# Calculated values of mean nearest-neighbour distance and electronic permittivity: crystals of space group I-4m2

The table lists the mean nearest-neighbour distance and electronic permittivity of 12 crystals of space group I-4m2, calculated with LDA in VASP.

```
crystal	mean nearest-neighbour distance (Å)	electronic relative permittivity
SnSiO4	1.82	3.59
TaAlSiGeO8	1.72	4.30
TaAlGe2O8	1.77	4.51
ZrTiO4	1.96	5.61
LuTaSi2O8	1.71	4.21
Al2InP3	2.39	9.10
ScTaO4	1.98	4.83
ZrHfO4	2.04	4.32
Al3AsP2	2.38	8.70
YTaSi2O8	1.71	4.17
Hf2TiSiO8	1.77	4.51
LuTaO4	1.99	4.50
```

The electronic permittivity is highest for Al2InP3, at 9.10, and lowest for SnSiO4, at 3.59. There is a broad tendency for the mean nearest-neighbour distance and the electronic permittivity to rise together, with some exceptions. SnSiO4 and TaAlSiGeO8 run against this trend. The mean nearest-neighbour distance of SnSiO4 is larger (1.82 Å versus 1.72 Å), while its electronic permittivity is lower (3.59 versus 4.30). The 4 crystals that contain aluminium have a mean electronic permittivity of 6.65. For the remainder the mean is 4.47.